# Calculated density and effective electron mass for crystals of space group P4/mmm that contain oxygen

The table below lists the density and effective electron mass of 9 crystals of space group P4/mmm that contain oxygen, all calculated with r2SCAN in GPAW.

```
crystal     density (g/cm³)  electron mass (mₑ)
BaSrTi2O6             5.569                 0.6
KHf2AlO6              6.505                 0.4
ZrSnPb2O6             8.618                 0.3
BaHfSO2               6.942                 0.4
SrCaHf2O6             6.971                 0.5
NaTi2BiO6             6.050                 0.7
BaSrZr2O6             5.758                 0.5
HfPbSO2               8.562                 0.2
Cs2SrV4O12            3.528                 2.4
```

Crystals with a larger effective electron mass mostly have a lower density. SrCaHf2O6 and KHf2AlO6 go against this. Although SrCaHf2O6 has the larger effective electron mass of the two, 0.5 mₑ against 0.4 mₑ, its density is higher, 6.971 g/cm³ against 6.505 g/cm³.